# Calculated lattice parameter b, lattice parameter a and density for crystals of space group I2_12_12_1 that contain tin

Here we list lattice parameter b, lattice parameter a and density for 11 crystals of space group I2_12_12_1 that contain tin. The calculations used PET-MAD-S 1.6 and were run in UPET 0.3.1. Unlike the other values, the mean atomic mass does not come from the calculations. It is fixed by the formula.

\begin{tabular}{lrrrr}
\hline
crystal & b (Å) & mean atomic mass (u) & a (Å) & density (g/cm³) \\
\hline
SiGe2Sn & 5.86 & 73.0 & 5.86 & 4.855 \\
Zn3Sn2PbAs2P4 & 5.78 & 76.2 & 5.79 & 5.284 \\
CdSnBiSb & 6.70 & 140.5 & 6.58 & 6.397 \\
ZnSnAsP & 5.77 & 72.5 & 5.75 & 5.027 \\
Si3Ge4Sn & 5.70 & 61.7 & 5.69 & 4.450 \\
MgSnAsP & 6.06 & 62.2 & 5.98 & 3.905 \\
BeSnTeC & 5.24 & 66.8 & 5.10 & 5.762 \\
InAg5AuSn & 6.00 & 121.2 & 6.00 & 10.750 \\
ZnSnSbAs & 6.07 & 95.2 & 6.06 & 5.595 \\
Zn3Sn2PbAs5P & 5.89 & 87.2 & 5.89 & 5.725 \\
CdSnAsP & 6.08 & 84.3 & 6.00 & 5.204 \\
\hline
\end{tabular}

The density is highest for InAg5AuSn and lowest for MgSnAsP. The values are 10.750 g/cm³ and 3.905 g/cm³. The table shows a trend. Where the mean atomic mass is higher, the density is mostly higher. CdSnAsP is an exception. Its mean atomic mass is higher than that of BeSnTeC (84.3 u against 66.8 u). Yet its density is lower: 5.204 g/cm³ against 5.762 g/cm³. Density is mean atomic mass divided by volume per atom. CdSnAsP has the heavier atoms. But its volume per atom is 26.885 Å³, while that of BeSnTeC is 19.260 Å³. The extra room makes CdSnAsP the less dense crystal.